**Calculated mean nearest-neighbour distance and elastic constant C11 for crystals that contain mercury**

We calculated the mean nearest-neighbour distance and elastic constant C11 for 14 crystals that contain mercury, using PBEsol+D3(BJ) in SIESTA, and collected the results in the table that follows.

\begin{tabular}{lrrr}
\hline
crystal & structure & mean nearest-neighbour distance (Å) & C11 (GPa) \\
\hline
HgF2 & fluorite & 2.3622 & 177.97 \\
Cu2HgSnSe4 & I-4 & 2.4488 & 76.00 \\
AlHgAsSe & R3m & 2.4614 & 98.66 \\
ZnHgSe2 & P-4m2 & 2.4993 & 96.74 \\
HgS & zinc blende & 2.5397 & 74.54 \\
MgHg3Se2S2 & R3m & 2.5464 & 78.98 \\
Zn2HgTe2Se & I-4m2 & 2.5879 & 80.24 \\
Cd2HgSe3 & P3m1 & 2.6040 & 87.68 \\
HgCdSe2 & P-4m2 & 2.6075 & 88.83 \\
Cd4HgSe5 & I-4m2 & 2.6301 & 79.68 \\
Mg2HgTe2Se & I-4m2 & 2.6858 & 66.67 \\
Cd2HgTe3 & P3m1 & 2.7666 & 72.54 \\
HgTe & wurtzite & 2.7976 & 66.92 \\
HgTe & zinc blende & 2.8146 & 64.05 \\
\hline
\end{tabular}

If you sort by mean nearest-neighbour distance, the elastic constants C11 tend to drop as you go, so a larger mean nearest-neighbour distance mostly goes with a lower elastic constant C11. Compare HgCdSe2 with Cu2HgSnSe4. The mean nearest-neighbour distance is larger for HgCdSe2 (2.6075 Å against 2.4488 Å), but the elastic constant C11 of HgCdSe2 is higher (88.83 GPa against 76.00 GPa). If you run down the column, HgTe (zinc blende) has the largest mean nearest-neighbour distance at 2.8146 Å, and HgF2 has the smallest at 2.3622 Å.